# Table of change in volume per atom and distance to the site's neighbours for point defects in crystals that contain aluminium

Calculated change in volume per atom and distance to the site's neighbours are given here for 7 point defects in crystals that contain aluminium. The method is MACE-MPA-0, and the program is MACE.

| crystal | crystal structure | defect | change in volume (%) | mean distance to neighbours (Å) |
|---|---|---|---|---|
| Li2AlFeO4 | Pmn2_1 | S-doped, cell of 32 atoms | 3.7 | 2.27 |
| Al5W3 | Pmmm | 5% Cd | 1.3 | 2.87 |
| Al5Ga3N8 | P3m1 | 4.17% C | 0.5 | 1.93 |
| HfAl3 | I4/mmm | 12.5% Zr | 0.2 | 2.89 |
| AlAs | zinc blende | Ni-doped, cell of 32 atoms | −0.6 | 2.31 |
| AlGa2InO6 | R3 | Si-doped, cell of 40 atoms | −1.0 | 1.86 |
| ScAlAs2 | R-3m | 25% S | −2.1 | 2.70 |

Across this table, knowing the distance to the site's neighbours of a crystal says little about its change in volume per atom.